Maximum shift of a host atom, gap between filled and empty levels and defect formation energy of point defects in crystals that contain zinc

Calculated values of maximum shift of a host atom, gap between filled and empty levels and defect formation energy for 12 point defects in crystals that contain zinc are collected in the table. The calculations used PBE in VASP 6.6.1.

\begin{tabular}{lrrrrr}
\hline
crystal & crystal structure & defect & max. shift of a host atom (Å) & gap between filled and empty levels (eV) & defect formation energy (eV) \\
\hline
Mg3Zn4O7 & R3m & Mg-on-Zn antisite (site 4 of 4), cell of 42 atoms & 0.0 & 1.348 & -2.4 \\
Mg3ZnF8 & Pmmm & Zn-on-Mg antisite (site 2 of 3), cell of 36 atoms & 0.1 & 5.168 & 3.8 \\
ZnIn2GeO6 & R-3 & In-on-Zn antisite, cell of 40 atoms & 0.1 & 0.000 & 0.5 \\
ZnSe & zinc blende & Zn interstitial, cell of 33 atoms & 0.1 & 0.141 & 4.0 \\
Zn4CdSeS4 & Imm2 & Zn vacancy (site 2 of 4), cell of 29 atoms & 0.1 & 0.000 & 4.0 \\
Zn2CdTe3 & Cm & Zn-on-Cd antisite (site 1 of 2), cell of 36 atoms & 0.2 & 0.780 & -0.1 \\
ZnHgS2 & P3m1 & Hg-on-Zn antisite (site 2 of 3), cell of 36 atoms & 0.2 & 0.172 & 1.2 \\
MgZnGe2O6 & R3 & Mg-on-Ge antisite (site 2 of 2), cell of 40 atoms & 0.3 & 0.026 & 2.0 \\
Mg2ZnS3 & Immm & Mg vacancy, cell of 29 atoms & 0.3 & 0.000 & 4.8 \\
Zn2Al3InO8 & Cm & O vacancy (site 8 of 8), cell of 27 atoms & 0.3 & 1.829 & 3.9 \\
Mg7ZnO8 & C2/m & O interstitial, cell of 33 atoms & 0.6 & 3.414 & 2.5 \\
Zn4TeSe2S & P3m1 & S interstitial, cell of 33 atoms & 1.1 & 0.448 & 1.4 \\
\hline
\end{tabular}

Across the table, the gap between filled and empty levels and the defect formation energy vary without a clear connection. Looking at the defect formation energy alone, the range runs from -2.4 eV for the Mg-on-Zn antisite in Mg3Zn4O7 to 4.8 eV for the Mg vacancy in Mg2ZnS3.

All defects here are neutral. Their energies refer to atoms exchanged with the pure elements.